Table of minimum direct gap and effective electron mass for crystals that contain cadmium

The following table gathers 12 crystals that contain cadmium, together with their minimum direct gap and effective electron mass as calculated at the rSCAN level in VASP. All calculations start from structures that were relaxed with PBE in a previous step. Keep in mind that the mean atomic mass needs no calculation at all: the formula alone determines it.

| crystal | structure | mean atomic mass (u) | minimum direct gap (eV) | electron mass (mₑ) |
|---|---|---|---|---|
| CdPbSeS | Cm | 108 | 1.841 | 0.55 |
| MgCd4O5 | R3m | 55 | 0.323 | 0.10 |
| MgAl4CdO8 | F-43m | 27 | 4.097 | 0.35 |
| MgIn4CdO8 | F-43m | 52 | 1.889 | 0.22 |
| ZnCdSeS | Cm | 72 | 1.454 | 0.13 |
| RbKCd2F6 | Fm-3m | 46 | 3.785 | 0.46 |
| CdPbSe2 | Pmn2_1 | 119 | 1.594 | 1.02 |
| MgCdSeS | P3m1 | 62 | 1.752 | 0.20 |
| Cd7SeS6 | R3m | 76 | 1.066 | 0.13 |
| Cd4HgTe3S2 | Cm | 110 | 0.461 | 0.07 |
| MgGa4CdO8 | F-43m | 39 | 2.683 | 0.25 |
| Mg2Zn3CdO6 | P3m1 | 38 | 1.721 | 0.26 |

As for the effective electron mass, the two ends of the range are marked by CdPbSe2 with 1.02 mₑ and by Cd4HgTe3S2 with 0.07 mₑ. If you plot the minimum direct gap against the effective electron mass, most points follow a rising trend, so a larger effective electron mass usually means a larger minimum direct gap.

You can see an exception in CdPbSe2 and MgGa4CdO8: CdPbSe2 has the larger effective electron mass of the two, 1.02 mₑ compared with 0.25 mₑ, and still its minimum direct gap (1.594 eV) is smaller than that of MgGa4CdO8 (2.683 eV). If we follow one element down its group of the periodic table, keeping the rest fixed, the effective electron mass falls at each step: MgAl4CdO8 0.35 mₑ, MgGa4CdO8 0.25 mₑ, MgIn4CdO8 0.22 mₑ.